Effective electron mass and mean nearest-neighbour distance for crystals that contain oxygen

Each row is one of 10 crystals that contain oxygen. The columns hold effective electron mass and mean nearest-neighbour distance. The values come from HSE06 calculations run in VASP 6.6.1.

| crystal | electron mass (mₑ) | mean nearest-neighbour distance (Å) |
|---|---|---|
| HfSiO4 (I4_1/amd) | 3.2 | 1.70 |
| HfO2 (P2_1/c) | 1.3 | 2.06 |
| Al3InO4 (Amm2) | 0.9 | 1.93 |
| Li8GeSnO8 (Amm2) | 0.6 | 1.88 |
| BaO2 (I4/mmm) | 0.6 | 1.88 |
| SrCaO2 (R-3m) | 0.5 | 2.47 |
| SrO (rock salt) | 0.5 | 2.58 |
| ZnAlNO (Pmc2_1) | 0.3 | 1.87 |
| HfCd4SiO8 (P2/m) | 0.3 | 2.03 |
| SiGeSn2O8 (I-4m2) | 0.3 | 1.75 |

The mean nearest-neighbour distance ranges from 1.70 Å for HfSiO4 to 2.58 Å for SrO. No clear trend links effective electron mass and mean nearest-neighbour distance in these data.